**Crystals that contain tungsten: maximum zone-centre phonon frequency without LO shift, volume per atom and formation energy**

Collected here are 14 crystals that contain tungsten together with their maximum zone-centre phonon frequency without LO shift, volume per atom and formation energy, as calculated in SevenNet with SevenNet-l3i5. Calculations of this kind do not tell us whether all of these crystals can actually be made, and some of them exist only on paper.

| crystal | structure | max. phonon at Γ, no LO shift (cm⁻¹) | volume per atom (Å³) | formation energy (eV/atom) |
|---|---|---|---|---|
| V7WCN5 | Amm2 | 716.96 | 9.99 | -0.789 |
| WMoN2 | P-3m1 | 442.09 | 10.30 | -0.313 |
| HfWMo2N4 | C2/m | 534.19 | 10.69 | -0.632 |
| Ta5WN6 | P-31m | 657.81 | 10.81 | -0.821 |
| HfNbW2N4 | P3m1 | 706.69 | 10.87 | -0.693 |
| Co3WSi4 | R3 | 439.82 | 12.08 | -0.465 |
| Hf3W3Si2C4 | P3m1 | 587.36 | 13.37 | -0.393 |
| TiAl2W3C2 | P3m1 | 633.78 | 13.52 | -0.261 |
| TaWC | P3m1 | 520.33 | 13.54 | -0.292 |
| ZrW3Si5 | Cm | 454.91 | 15.09 | -0.314 |
| Al4WMo | F222 | 355.20 | 15.52 | -0.189 |
| TiNb3Ru5W | Pm | 213.18 | 15.77 | -0.267 |
| CoPt2W2Si4 | P3m1 | 438.71 | 15.87 | -0.139 |
| WAs2 | I4/mcm | 236.61 | 16.96 | -0.009 |

On the whole, the formation energy is lower where the maximum zone-centre phonon frequency without LO shift is higher, although the rule is not strict. One exception is TiAl2W3C2, which has a higher maximum zone-centre phonon frequency without LO shift than Co3WSi4 (633.78 cm⁻¹ against 439.82 cm⁻¹) but a higher formation energy (-0.261 eV/atom against -0.465 eV/atom). The same departure appears when CoPt2W2Si4 is set against TiNb3Ru5W, since CoPt2W2Si4 has the higher maximum zone-centre phonon frequency without LO shift of the two (438.71 cm⁻¹ versus 213.18 cm⁻¹) while its formation energy is higher, at -0.139 eV/atom as opposed to -0.267 eV/atom. For Co3WSi4 and CoPt2W2Si4, the maximum zone-centre phonon frequencies without LO shift nearly agree at 439.82 cm⁻¹ and 438.71 cm⁻¹, while the formation energies, -0.465 eV/atom and -0.139 eV/atom, are clearly apart.